## Calculated minimum direct gap, ionisation energy and electron affinity for films that contain titanium

Entries: 10 films that contain titanium. Columns: minimum direct gap, ionisation energy and electron affinity, as calculated with HSE06 in the unnamed code. These calculations use structures previously relaxed with PBE.

```json
[
  {"crystal": "MgTiO3(0001)", "crystal structure": "–", "film": "9 Å, Ti at the surface", "minimum direct gap (eV)": 3.7, "ionisation energy (eV)": 5.16, "electron affinity (eV)": 1.53},
  {"crystal": "Sr2ZrTiO6(100)", "crystal structure": "I4/m", "film": "11.4 Å", "minimum direct gap (eV)": 4.5, "ionisation energy (eV)": 7.02, "electron affinity (eV)": 2.52},
  {"crystal": "SrZrTiPbO6(100)", "crystal structure": "I-4", "film": "11.4 Å", "minimum direct gap (eV)": 3.9, "ionisation energy (eV)": 6.61, "electron affinity (eV)": 2.74},
  {"crystal": "Mg2TiSnO6(0001)", "crystal structure": "–", "film": "9 Å, Sn at the surface", "minimum direct gap (eV)": 3.6, "ionisation energy (eV)": 6.63, "electron affinity (eV)": 3.04},
  {"crystal": "SrCaTi2O6(100)", "crystal structure": "I-42m", "film": "10.9 Å", "minimum direct gap (eV)": 4.1, "ionisation energy (eV)": 7.20, "electron affinity (eV)": 3.10},
  {"crystal": "SrTiO3(100)", "crystal structure": "I4/mcm", "film": "11.1 Å", "minimum direct gap (eV)": 4.0, "ionisation energy (eV)": 7.19, "electron affinity (eV)": 3.18},
  {"crystal": "Mg2TiGeO6(0001)", "crystal structure": "–", "film": "9 Å, Ge at the surface", "minimum direct gap (eV)": 5.1, "ionisation energy (eV)": 8.31, "electron affinity (eV)": 3.23},
  {"crystal": "Mg2TiSiO6(0001)", "crystal structure": "–", "film": "9 Å, Si at the surface", "minimum direct gap (eV)": 5.1, "ionisation energy (eV)": 8.35, "electron affinity (eV)": 3.27},
  {"crystal": "TiZnO3(010)", "crystal structure": "Pna2_1", "film": "10.2 Å", "minimum direct gap (eV)": 4.3, "ionisation energy (eV)": 7.73, "electron affinity (eV)": 3.49},
  {"crystal": "TiO2(010)", "crystal structure": "Pbca", "film": "4.6 Å", "minimum direct gap (eV)": 5.0, "ionisation energy (eV)": 9.27, "electron affinity (eV)": 4.26}
]
```

The ionisation energy spans 5.16 eV (MgTiO3(0001)) to 9.27 eV (TiO2(010)). The electron affinity and the ionisation energy tend to rise together, with some exceptions. Not every pair follows this. For SrZrTiPbO6(100) the electron affinity is 2.74 eV, for Sr2ZrTiO6(100) it is 2.52 eV, yet the ionisation energy of SrZrTiPbO6(100), at 6.61 eV, is lower than the 7.02 eV of Sr2ZrTiO6(100).